**Calculated surface energy, work function, mean nearest-neighbour distance and density of states near the Fermi level of films with (10-10) faces that contain germanium**

This table collects our PBEsol results for the surface energy, work function, mean nearest-neighbour distance and density of states near the Fermi level of 7 films with (10-10) faces that contain germanium. We run all calculations in GPAW 26.7.0.

```
crystal,crystal structure,film,surface energy (J/m²),work function (eV),mean nearest-neighbour distance (Å),DOS within 0.2 eV of the Fermi level (states/eV per atom)
FeGe(10-10),P6/mmm,11.3 Å,1.66,4.61,2.4095,0.9
WMoGe2(10-10),P-3m1,10.9 Å,1.95,4.46,2.5097,0.7
ScAuGe(10-10),P6_3mc,7.5 Å,1.65,4.80,2.6558,0.6
ScAgGe(10-10),P-62m,13.8 Å,1.49,3.91,2.6647,0.4
CaGe2(10-10),P6_3mc,6.9 Å,0.91,4.41,2.6993,0.4
Si2GeC(10-10),P6_3mc,8.8 Å,0.62,5.05,2.0232,0.4
LiTlGe(10-10),P6_3mc,11.7 Å,0.52,4.15,2.7260,0.2
```

Sorting the rows by work function shows that the mean nearest-neighbour distance mostly drops along the way, so a larger work function tends to mean a smaller mean nearest-neighbour distance. ScAuGe(10-10) and FeGe(10-10) go against this tendency: ScAuGe(10-10) has the larger work function (4.80 eV against 4.61 eV), yet its mean nearest-neighbour distance is larger, 2.6558 Å against 2.4095 Å. Si2GeC(10-10) gives the smallest mean nearest-neighbour distance we find in this table, 2.0232 Å, while LiTlGe(10-10) gives the largest mean nearest-neighbour distance, 2.7260 Å.